### Calculated volumes per atom for crystals of space group Pm-3m

Calculations with PBEsol in Quantum ESPRESSO gave the volumes per atom of the 7 crystals of space group Pm-3m listed here. The mean atomic mass came from the formula alone and needed no calculation.

```
crystal   mean atomic mass (u)  volume per atom (Å³)
La3AlC                    91.1                 27.08
Hf3NbC4                   84.6                 11.89
Sr3CaSe4                  77.4                 28.70
Li8TeO3                   19.3                 11.41
Sn                       118.7                 27.97
Ca3AsP                    45.2                 30.58
Sc3InC                    52.3                 18.24
```

In these data, the volume per atom did not follow the mean atomic mass in any recognisable way.